I ran LDA calculations in SIESTA 5.4.2 for 12 crystals of space group P-3m1 and collected their net spin moments per atom in the table below. Before these calculations I had relaxed all crystal structures with rev-vdW-DF2. The mean atomic mass needs no calculation beyond the formula itself.

| crystal | mean atomic mass (u) | net moment per atom (μB) |
|---|---|---|
| V2Ge2Te5 | 98 | 0.455 |
| ZrVSe2S2 | 61 | 0.162 |
| HfVS4 | 60 | 0.168 |
| NbVSe2S2 | 61 | 0.000 |
| ReWTe4 | 147 | 0.000 |
| Mn2Sb2O5 | 48 | 1.106 |
| Mn2Ge2O5 | 37 | 0.631 |
| HfVSe2S2 | 75 | 0.158 |
| VSnSe2S2 | 65 | 0.168 |
| ReSnSe4 | 103 | 0.143 |
| Fe2Ge2O5 | 37 | 0.778 |
| Cr2Ge2O5 | 37 | 0.525 |

Averaged over the 4 crystals that contain oxygen, the net spin moment per atom is 0.760 μB. For the rest it is 0.157 μB. On the whole, the mean atomic mass is lower where the net spin moment per atom is larger. An exception is V2Ge2Te5: its net spin moment per atom is larger than that of NbVSe2S2 (0.455 μB against 0.000 μB), yet its mean atomic mass is higher (98 u against 61 u).